**Outward shift of the neighbours, maximum shift of a host atom and density of states near the Fermi level of point defects in crystals that contain ruthenium**

Each row is one of 10 point defects in crystals that contain ruthenium, with its outward shift of the neighbours, maximum shift of a host atom and density of states near the Fermi level as calculated with PBEsol in VASP.

| crystal | crystal structure | defect | mean outward shift of neighbours (Å) | max. shift of a host atom (Å) | DOS within 0.4 eV of the Fermi level (states/eV per atom) |
|---|---|---|---|---|---|
| Al4CuRu | R-3m | Cu vacancy, cell of 23 atoms | 0.00 | 0.02 | 0.39 |
| Ti2TaNbRu4 | R-3m | Ti-on-Nb antisite, cell of 32 atoms | -0.03 | 0.03 | 1.01 |
| GaRu | P4/mmm | Ga vacancy, −1.5% biaxial strain in the (001) plane, cell of 31 atoms | -0.01 | 0.06 | 0.95 |
| ScRuB | P-62m | B vacancy (9-fold site), cell of 26 atoms | 0.03 | 0.07 | 0.55 |
| PtRu2 | R32 | Pt vacancy, cell of 23 atoms | -0.05 | 0.11 | 1.08 |
| Al2Ru | P4/mmm | Al vacancy, cell of 23 atoms | -0.05 | 0.13 | 0.44 |
| RuMo3Si8 | Cmmm | Si vacancy (next to 3 Mo, 1 Ru and 4 Si), cell of 23 atoms | -0.01 | 0.16 | 0.42 |
| BaRu2As2 | I4/mmm | Ru-on-As antisite, cell of 25 atoms | -0.19 | 0.31 | 0.71 |
| ZrRuP | P-62m | P vacancy (next to 6 Ru and 3 Zr), cell of 26 atoms | -0.04 | 0.44 | 0.48 |
| Ir2RuSi6 | P-3m1 | Ir vacancy, cell of 35 atoms | -0.19 | 0.86 | 0.35 |

On the whole, outward shift of the neighbours and maximum shift of a host atom pull in opposite directions, in the sense that crystals whose outward shift of the neighbours is larger mostly have a smaller maximum shift of a host atom. One exception is the B vacancy in ScRuB against the Ti-on-Nb antisite in Ti2TaNbRu4: the B vacancy in ScRuB has the larger outward shift of the neighbours (0.03 Å against -0.03 Å), yet its maximum shift of a host atom is larger, 0.07 Å against 0.03 Å. If we look down the maximum shift of a host atom column, the Ir vacancy in Ir2RuSi6 has the largest maximum shift of a host atom, 0.86 Å, while the Cu vacancy in Al4CuRu has the smallest maximum shift of a host atom, 0.02 Å.